This table presents the maximum atomic spin moment and distance to the site's neighbours of 11 tantalum-doped crystals. The values were computed with PBEsol using VASP 6.6.1.

```
crystal,crystal structure,defect,max. spin moment of an atom (μB),mean distance to neighbours (Å)
Li2WO4,spinel,"Ta-doped, cell of 28 atoms",0.14,1.861
K2WO4,C2/m,"Ta-doped, cell of 28 atoms",0.21,1.859
Hf3TiO8,I-42m,"Ta-doped, cell of 24 atoms",0.39,1.938
TiSi2O6,C222,"Ta-doped, cell of 36 atoms",0.57,1.900
Ba2TiRuO6,Fm-3m,"Ta-doped, cell of 40 atoms",1.20,1.987
VO2,P4_2/mnm,"Ta-doped, cell of 24 atoms",1.21,1.979
TiVO4,P-42_1m,"Ta-doped, cell of 24 atoms",1.24,1.976
VCoSb,half-Heusler,"Ta-doped, cell of 24 atoms",1.47,2.470
VFeRu2,Heusler,"Ta-doped, cell of 32 atoms",2.94,2.615
Ba2NbFeO6,Fm-3m,"Ta-doped, cell of 40 atoms",3.98,1.994
MnMoB2O6,R-3,"Ta-doped, cell of 40 atoms",4.39,1.995
```

- At the upper end of the range of distances to the site's neighbours stands Ta-doped VFeRu2 with 2.615 Å, and at the lower end Ta-doped K2WO4 with 1.859 Å.
- As a rule, those crystals whose maximum atomic spin moment is larger also have a distance to the site's neighbours that is larger.
- An exception is Ta-doped TiVO4 compared with Ta-doped Ba2TiRuO6. Its maximum atomic spin moment is larger: 1.24 μB versus 1.20 μB. Its distance to the site's neighbours is smaller: 1.976 Å versus 1.987 Å.
- For the 4 crystals that contain vanadium, the distance to the site's neighbours averages 2.260 Å. The other crystals have a mean value of 1.933 Å.